The table collects the calculated shear modulus, formation energy, mean nearest-neighbour distance and elastic constant C44 of 14 crystals of three elements, obtained with PET-OMat-S as implemented in UPET.

```
crystal	shear modulus (GPa)	formation energy (eV/atom)	mean nearest-neighbour distance (Å)	C44 (GPa)
Zr3W2N5 (P-6m2)	169.3	-1.042	2.222	145
Zn4TeS3 (P3m1)	28.3	-0.676	2.389	25
Ga2Ni6P (P-62m)	57.1	-0.407	2.307	94
Sn4SeS7 (R3m)	25.4	-0.377	2.612	22
TiAgIr2 (P4/mmm)	103.8	-0.291	2.755	134
GaIn5P6 (P3m1)	32.7	-0.242	2.528	28
Al4NiAg3 (R3)	11.6	-0.147	2.563	14
Al6InSb7 (R3m)	25.6	-0.133	2.705	23
LiIn2Ru (Heusler)	36.9	-0.132	2.826	63
VAgTe2 (R-3m)	8.2	-0.105	2.850	9
InAgAu (half-Heusler)	0.6	-0.105	2.823	1
Ni2BiAs (P-6m2)	27.9	-0.077	2.499	29
Cu2AgSn (Heusler)	17.4	0.049	2.756	47
Co2IN (P3m1)	25.1	0.351	2.006	24
```

The highest elastic constant C44 in the table is found for Zr3W2N5 (145 GPa), and the lowest elastic constant C44 for InAgAu (1 GPa). A broad positive relation between elastic constant C44 and shear modulus is seen: the crystals with a higher elastic constant C44 mostly show a higher shear modulus. The tendency does not hold for Cu2AgSn and Zn4TeS3. With an elastic constant C44 of 47 GPa, Cu2AgSn exceeds Zn4TeS3 (25 GPa), but its shear modulus, 17.4 GPa, is lower than that of Zn4TeS3, 28.3 GPa.